Crystals that contain indium: computed formation energy, density and volume per atom

We calculate the formation energy, density and volume per atom of 6 crystals that contain indium with PET-OMat-S+D3(BJ), using UPET, and collect the results in the table below. We take the mean atomic mass directly from the formula, not from the calculations.

| crystal | structure | formation energy (eV/atom) | density (g/cm³) | volume per atom (Å³) | mean atomic mass (u) |
|---|---|---|---|---|---|
| In4TeSe2S | R3m | −0.4441 | 5.409 | 29.81 | 97.11 |
| AlGa2In3Se4S2 | Cm | −0.5808 | 4.755 | 25.92 | 74.24 |
| GaIn2As3 | Cmc2_1 | −0.2007 | 5.463 | 26.55 | 87.35 |
| GaIn3Se4 | P3m1 | −0.4897 | 5.373 | 28.21 | 91.26 |
| In4Se3S | P-6m2 | −0.5131 | 5.302 | 28.51 | 91.03 |
| In6Te2Se3S | Cm | −0.4313 | 5.431 | 30.91 | 101.09 |

The density is highest for GaIn2As3, at 5.463 g/cm³, and lowest for AlGa2In3Se4S2, at 4.755 g/cm³. Every crystal holds the same place in the ranking by formation energy as in the ranking by density.